Crystals of two elements and their calculated effective electron mass and band gap

The table summarizes the effective electron mass and band gap computed for 6 crystals of two elements, using the LDA method as implemented in PySCF 2.15.1. Prior to these calculations, all structures were relaxed with HSE06.

```
crystal    structure  electron mass (mₑ)  band gap (eV)
AlN        rock salt                0.39          4.389
BP       zinc blende                0.30          1.288
BAs      zinc blende                0.29          1.216
BaSe       CsCl type                0.27          0.994
SrSe       CsCl type                0.37          0.985
CaSe       CsCl type                0.44          0.500
```

Among the crystals listed, CaSe exhibits the largest effective electron mass, at 0.44 mₑ, while BaSe exhibits the smallest, at 0.27 mₑ. The effective electron masses are not ordered in any evident manner by the band gaps.

Similar band gaps are obtained for BaSe and SrSe (0.994 eV against 0.985 eV), whereas their effective electron masses are clearly distinct (0.27 mₑ against 0.37 mₑ). The effective electron mass decreases monotonically in the series CaSe 0.44 mₑ, SrSe 0.37 mₑ, BaSe 0.27 mₑ, which differs only in one element taken from successive periods of the same group.